# A table of mean nearest-neighbour distance, work function and band gap for films with (11-20) faces that contain antimony

For 12 films with (11-20) faces that contain antimony the table gives mean nearest-neighbour distance, work function and band gap, each value calculated at the PBE level with GPAW.

| crystal | crystal structure | film | mean nearest-neighbour distance (Å) | work function (eV) | band gap (eV) |
|---|---|---|---|---|---|
| BaPtSb(11-20) | P-6m2 | 9.2 Å | 2.87 | 3.477 | 0.00 |
| HgSbTe2(11-20) | P-6m2 | 5.2 Å | 2.79 | 4.259 | 0.00 |
| AuGe2SbTe5(11-20) | P3m1 | 8.5 Å | 2.76 | 4.606 | 0.00 |
| In2SbP(11-20) | R-3m | 6.0 Å | 2.75 | 4.105 | 0.00 |
| AuSbTe2(11-20) | R3m | 8.3 Å | 2.74 | 5.022 | 0.00 |
| Mn2BiSb(11-20) | P-6m2 | 4.2 Å | 2.67 | 4.316 | 0.00 |
| InCuAuSb(11-20) | P3m1 | 4.3 Å | 2.64 | 4.367 | 0.00 |
| InSb2P3(11-20) | P-6m2 | 7.0 Å | 2.52 | 4.490 | 0.00 |
| Zn2Si2SbAsP2(11-20) | – | 8 Å, Sb at the surface | 2.34 | 4.747 | 0.00 |
| AlBSbAs(11-20) | R3m | 5.8 Å | 2.21 | 4.928 | 0.00 |
| B2SbAs(11-20) | P3m1 | 5.3 Å | 2.09 | 5.263 | 0.00 |
| B2SbP(11-20) | P3m1 | 5.2 Å | 1.99 | 5.362 | 0.00 |

BaPtSb(11-20) comes out with the largest mean nearest-neighbour distance in the table, 2.87 Å, while B2SbP(11-20) has the smallest, 1.99 Å. If you sort by work function, the mean nearest-neighbour distances tend to drop as you go, so a larger work function mostly goes with a smaller mean nearest-neighbour distance. The tendency does not hold for every pair. AuGe2SbTe5(11-20) has the larger work function (4.606 eV against 4.316 eV for Mn2BiSb(11-20)), yet its mean nearest-neighbour distance of 2.76 Å is larger than that of Mn2BiSb(11-20), at 2.67 Å.